Using RPBE calculations run in SIESTA, the band gap, electron affinity and ionisation energy were determined for 10 films with (11-20) faces. The results are shown below. All structures entering these calculations had previously been relaxed with PBEsol.

| crystal | crystal structure | film | band gap (eV) | electron affinity (eV) | ionisation energy (eV) |
|---|---|---|---|---|---|
| TaCuO3(11-20) | R-3c | 5.2 Å | 2.10 | 3.3 | 5.40 |
| CdHgTeSe(11-20) | R3m | 4.5 Å | 1.87 | 3.4 | 5.25 |
| Al5AsP2N2(11-20) | R3m | 3.6 Å | 1.84 | 3.4 | 5.25 |
| LaMg2TaO6(11-20) | R-3 | 8.4 Å | 3.47 | 1.7 | 5.21 |
| GaInN2(11-20) | P3m1 | 10.1 Å | 0.91 | 4.2 | 5.08 |
| ZnSiN2(11-20) | R-3m | 8.5 Å | 1.64 | 3.3 | 4.90 |
| In4AsP2N(11-20) | R3m | 10.1 Å | 0.60 | 4.3 | 4.87 |
| Si3Sn(11-20) | R3m | 6.1 Å, H-capped | 1.56 | 3.2 | 4.73 |
| GeTe(11-20) | R3m | 8.3 Å | 0.62 | 3.7 | 4.30 |
| LaLuY2O6(11-20) | P3m1 | 5.5 Å | 3.07 | 0.6 | 3.63 |

- The two ends of the range in electron affinity are marked by In4AsP2N(11-20), with 4.3 eV, and by LaLuY2O6(11-20), with 0.6 eV.
- Sorting the crystals by electron affinity reveals a general tendency for the band gap to be smaller where the electron affinity is larger.
- A counterexample is provided by CdHgTeSe(11-20), whose electron affinity of 3.4 eV is larger than the 3.2 eV of Si3Sn(11-20), while its band gap of 1.87 eV is larger than that of Si3Sn(11-20), which is 1.56 eV.
- Averaged over the 3 crystals that contain oxygen, the electron affinity is 1.9 eV, compared with 3.6 eV for the others.